Point defects in crystals that contain oxygen: maximum atomic spin moment and maximum gap near the Fermi level

The table lists the maximum atomic spin moment and maximum gap near the Fermi level of 9 point defects in crystals that contain oxygen, as calculated with WC in SIESTA. The calculations were performed on structures previously relaxed at the PBEsol level.

| crystal | crystal structure | defect | max. spin moment of an atom (μB) | max. gap near the Fermi level (eV) |
|---|---|---|---|---|
| Fe2Se3O9 | P6_3/m | H interstitial, cell of 29 atoms | 3.88 | 0.25 |
| Mg3CdO4 | P4/mmm | Fe-doped, −2% biaxial strain in the (001) plane, cell of 32 atoms | 3.53 | 0.96 |
| HfTi2VO8 | P2/m | Li interstitial, cell of 25 atoms | 1.34 | 1.20 |
| LiTaO3 | R3c | Ta vacancy, cell of 39 atoms | 0.94 | 2.25 |
| ZrHfTi2O8 | C222 | Ti vacancy, cell of 35 atoms | 0.90 | 1.55 |
| TaBO4 | I4_1/amd | W-doped, cell of 36 atoms | 0.67 | 2.37 |
| AlGa2InO6 | R3 | In vacancy, cell of 39 atoms | 0.49 | 2.34 |
| SrLaGaO4 | I4mm | Ga vacancy, cell of 34 atoms | 0.32 | 3.06 |
| MgGeO3 | R-3 | Mg vacancy, cell of 39 atoms | 0.30 | 3.59 |

- Among the crystals listed, the H interstitial in Fe2Se3O9 has the largest maximum atomic spin moment, at 3.88 μB, and the Mg vacancy in MgGeO3 the smallest, at 0.30 μB.
- Where the maximum gap near the Fermi level is larger, the maximum atomic spin moment is, as a rule, smaller.
- This tendency is not followed by the Ta vacancy in LiTaO3 and the Ti vacancy in ZrHfTi2O8. Although the Ta vacancy in LiTaO3 has the larger maximum gap near the Fermi level (2.25 eV against 1.55 eV), its maximum atomic spin moment is larger (0.94 μB against 0.90 μB).